Point defects in crystals that contain boron: maximum shift of a host atom and outward shift of the neighbours

Listed are 7 point defects in crystals that contain boron and their maximum shift of a host atom and outward shift of the neighbours. The calculations used PBE and were carried out in GPAW.

| crystal | crystal structure | defect | max. shift of a host atom (Å) | mean outward shift of neighbours (Å) |
|---|---|---|---|---|
| AlB5N6 | P31m | B vacancy (site 2 of 2), cell of 35 atoms | 0.2 | 0.13 |
| ScRh3B | Pm-3m | Sc-on-Rh antisite, cell of 40 atoms | 0.2 | 0.13 |
| WB2 | P6_3/mmc | W vacancy, cell of 47 atoms | 0.1 | -0.05 |
| YScB2O6 | R-3 | Y vacancy, cell of 39 atoms | 0.2 | 0.15 |
| Al2BAs3 | P3m1 | As-on-Al antisite (site 2 of 2), cell of 24 atoms | 0.1 | 0.13 |
| Al3B3AsP5 | Pmm2 | P-on-Al antisite (next to 4 P), cell of 24 atoms | 0.0 | 0.03 |
| MnB2 | P6/mmm | B vacancy, cell of 23 atoms | 0.0 | -0.04 |

The outward shift of the neighbours ranges from -0.05 Å for the W vacancy in WB2 to 0.15 Å for the Y vacancy in YScB2O6. The maximum shift of a host atom mostly follows the outward shift of the neighbours. A larger outward shift of the neighbours usually comes with a larger maximum shift of a host atom. Compare the P-on-Al antisite in Al3B3AsP5 with the W vacancy in WB2. With 0.03 Å against -0.05 Å, the P-on-Al antisite in Al3B3AsP5 has the larger outward shift of the neighbours. Its maximum shift of a host atom, however, is smaller, at 0.0 Å against 0.1 Å.